**Table of density, Poisson's ratio and shear modulus for crystals that contain tin**

I calculated the density, Poisson's ratio and shear modulus of 9 crystals that contain tin with r2SCAN+D3(BJ) in the unnamed plane-wave code, and the table below lists the results.

| crystal | structure | density (g/cm³) | Poisson's ratio | shear modulus (GPa) |
|---|---|---|---|---|
| BeSnP2 | I-42d | 4.03 | 0.22 | 56.16 |
| TiSn2Te2S4 | C2/m | 4.76 | 0.23 | 17.22 |
| TiSn2TeSeS4 | Cm | 4.67 | 0.24 | 18.89 |
| GeSnSe2S2 | P3m1 | 4.98 | 0.25 | 21.51 |
| BeCdSn2P4 | I-4 | 4.51 | 0.26 | 41.61 |
| Sn4TeS7 | Fmm2 | 4.18 | 0.29 | 13.31 |
| CdSnP2 | I-42d | 4.84 | 0.30 | 31.62 |
| SnTe2 | P4_2/nmc | 5.65 | 0.33 | 9.50 |
| Cu3Sn | P6_3/mmc | 9.36 | 0.33 | 51.68 |

Of all entries, Cu3Sn comes out with the highest density (9.36 g/cm³), while BeSnP2 has the lowest (4.03 g/cm³). Where the Poisson's ratio is higher, the density tends to be higher too, with some exceptions. Compare Sn4TeS7 with TiSn2Te2S4: the first has the higher Poisson's ratio (0.29 against 0.23) and still the lower density (4.18 g/cm³ against 4.76 g/cm³).